Calculations with SCAN in VASP 6.6.1 supplied the band gap, formation energy and volume per atom for the 17 crystals that contain lead listed here. The column for mean atomic mass stands apart from the others, since it is obtained from the formula alone.

```
crystal,structure,band gap (eV),formation energy (eV/atom),mean atomic mass (u),volume per atom (Å³)
HfAl2PbO6,P4/mmm,2.5,-2.82,54,9.98
ZrTiPb2O6,Pmm2,2.7,-2.65,65,13.73
Sr3PbO4,Pm-3m,1.7,-2.57,67,17.25
HfNbPb2O6,Fm-3m,0.0,-2.45,78,13.66
Ta2PbBi2O9,I4/mmm,2.1,-2.23,81,13.41
ZrPbSeO2,P4/mmm,1.2,-2.05,82,18.88
NiWPb2O6,Fm-3m,2.3,-1.74,75,12.32
GePbO4,Cmmm,0.0,-1.30,57,11.61
Cs2PbPBr,Cmmm,0.0,-0.73,117,43.12
Ag2PbO2,C2/c,1.4,-0.67,91,17.36
Pb8TeSeS6,R-3m,0.6,-0.59,129,27.52
GaPb,R-3m,0.0,0.18,138,25.68
SiGe10Pb,P1,0.2,0.21,80,21.71
NbSi2Sn2PbC2,Pm,0.0,0.25,77,18.53
Si3Sn2Pb3,R3m,0.0,0.33,118,31.27
Si2Ge3SnPbC,Pmm2,0.0,0.35,76,22.37
Ge2Pb5C3,P3m1,0.0,1.10,122,23.82
```

The formation energy ranges from -2.82 eV/atom for HfAl2PbO6 to 1.10 eV/atom for Ge2Pb5C3. As a rule, though not without exceptions, the band gap falls as the formation energy rises. One departure from the rule concerns Ag2PbO2 and HfNbPb2O6. Although Ag2PbO2 has the higher formation energy (-0.67 eV/atom, compared with -2.45 eV/atom), its band gap of 1.4 eV is larger than the 0.0 eV of HfNbPb2O6. SiGe10Pb and GePbO4 form another exception: SiGe10Pb has the higher formation energy (0.21 eV/atom against -1.30 eV/atom), yet its band gap of 0.2 eV is larger than the 0.0 eV of GePbO4. A mean formation energy of -2.05 eV/atom is found for the 9 entries that contain oxygen, compared with 0.14 eV/atom for the rest.

It should be kept in mind that such calculations say nothing about whether every one of these crystals can be synthesised. Some are known only as theoretical structures.